**Calculated band gaps of crystals that contain oxygen**

Calculations with PBEsol+U in SIESTA give the band gaps for the 18 crystals that contain oxygen in the table below. The atomic positions and cell shapes come from an earlier relaxation with PBE. The mean atomic mass column is read off the formula of each crystal and was not calculated.

```
crystal,mean atomic mass (u),band gap (eV)
MgNiO2 (R-3m),28.75,3.07
Cu2H2SO (Pm),29.53,0.44
Rb3CuO2 (R-3c),58.66,1.67
LaTiSbO6 (P312),44.95,2.96
TiBe2GeO6 (R3),23.45,3.29
LaTiTaO6 (P312),51.52,3.70
SrTi2PbO6 (I4mm),48.65,2.35
Ti2CdGeO6 (R3),37.68,1.49
ZrO2 (Pca2_1),41.07,3.72
SnSiO4 (P-3m1),35.13,1.40
Sr2ZrTiO6 (I4/m),41.03,2.81
MgNiO2 (P3m1),28.75,2.58
LaTiAsO6 (P312),39.74,2.74
KScTi2O6 (Pmm2),27.58,3.31
ZrTiPb2O6 (I4mm),64.95,2.30
LiNbZnO4 (P4_322),32.75,3.96
NaZr2BiO6 (C2/m),51.04,3.27
LaTiBiO6 (P312),54.64,1.57
```

The band gap ranges from 0.44 eV for Cu2H2SO up to 3.96 eV for LiNbZnO4. In this table, the mean atomic mass and the band gap show no clear relation to each other.